Below you'll find distance to the site's neighbours, change in volume per atom, substitution energy and maximum gap near the Fermi level for 12 point defects in crystals that contain silicon. These are calculated values. I used the unnamed code with r2SCAN+D3(BJ).

```
crystal     crystal structure                      defect  mean distance to neighbours (Å)  change in volume (%)  substitution energy (eV)  max. gap near the Fermi level (eV)
ZnCdSi2As4                I-4  Hg-doped, cell of 64 atoms                             2.62                  0.70                      0.88                               1.287
CdSiAs2                 I-42d  Ge-doped, cell of 32 atoms                             2.50                  0.28                      1.35                               0.785
SiS2                   P2_1/c  In-doped, cell of 36 atoms                             2.46                  1.91                      2.02                               3.208
CdCu2SiS4              Pmn2_1  Se-doped, cell of 32 atoms                             2.43                  1.04                      0.53                               1.456
SiSe2                    Ibam   V-doped, cell of 36 atoms                             2.34                 −0.18                     −0.29                               0.990
CdSiP2                  I-42d  Ga-doped, cell of 32 atoms                             2.33                  0.81                      0.77                               1.548
SrSiO3       cubic perovskite   S-doped, cell of 40 atoms                             2.24                  8.37                      5.71                               3.081
Mg2SiSnO6                  R3   B-doped, cell of 40 atoms                             2.17                  1.27                      4.60                               3.835
Si3N4                   I-43d  Ce-doped, cell of 56 atoms                             2.15                  3.18                      1.93                               1.789
Si3SnO8                  Immm  Bi-doped, cell of 48 atoms                             2.10                  2.00                      5.13                               1.994
Si2SnC3                    Cm  Al-doped, cell of 24 atoms                             2.02                  1.09                      1.08                               1.261
SiO2                 P4_2/mnm  Re-doped, cell of 48 atoms                             1.94                  2.66                      6.67                               2.642
```

The maximum gap near the Fermi level ranges from 0.785 eV for Ge-doped CdSiAs2 to 3.835 eV for B-doped Mg2SiSnO6. There is a rough trend. A larger change in volume per atom mostly comes with a larger maximum gap near the Fermi level. B-doped Mg2SiSnO6 and Ce-doped Si3N4 are a counterexample. With 3.18 % against 1.27 %, Ce-doped Si3N4 has the larger change in volume per atom. But its maximum gap near the Fermi level is smaller: 1.789 eV, against 3.835 eV for B-doped Mg2SiSnO6. Group the crystals by whether they contain oxygen. The 4 that do have a mean maximum gap near the Fermi level of 2.888 eV. The others come to 1.540 eV. All defects here are neutral, and the energies refer to exchange of atoms with the pure elements.